### Comparing lattice parameter a, elastic constant C11 and Poisson's ratio across crystals of space group P3m1 that contain sulfur

The following table covers 6 crystals of space group P3m1 that contain sulfur. It shows their calculated lattice parameter a, elastic constant C11 and Poisson's ratio, obtained with PBE+D3(BJ) in VASP 6.6.1.

```
crystal,a (Å),C11 (GPa),Poisson's ratio
Mo2SeS3,3.1792,220,0.21
W2Mo2TeS7,3.1902,231,0.20
TiPtSe3S,3.6040,135,0.24
HfSnSe3S,3.7350,118,0.23
HfSn3Se6S2,3.7697,113,0.24
GaIn3Se3S,3.9270,71,0.26
```

GaIn3Se3S has the largest lattice parameter a in the table, 3.9270 Å. At the other end, Mo2SeS3 has the smallest lattice parameter a, 3.1792 Å. For most crystals here, the elastic constant C11 and the lattice parameter a change in opposite directions. A higher elastic constant C11 usually comes with a smaller lattice parameter a. The tendency does not hold everywhere. Take W2Mo2TeS7 and Mo2SeS3. The elastic constant C11 of W2Mo2TeS7 is 231 GPa and that of Mo2SeS3 is 220 GPa, so W2Mo2TeS7 has the higher elastic constant C11. Even so, the lattice parameter a of W2Mo2TeS7 is larger than that of Mo2SeS3, 3.1902 Å compared with 3.1792 Å.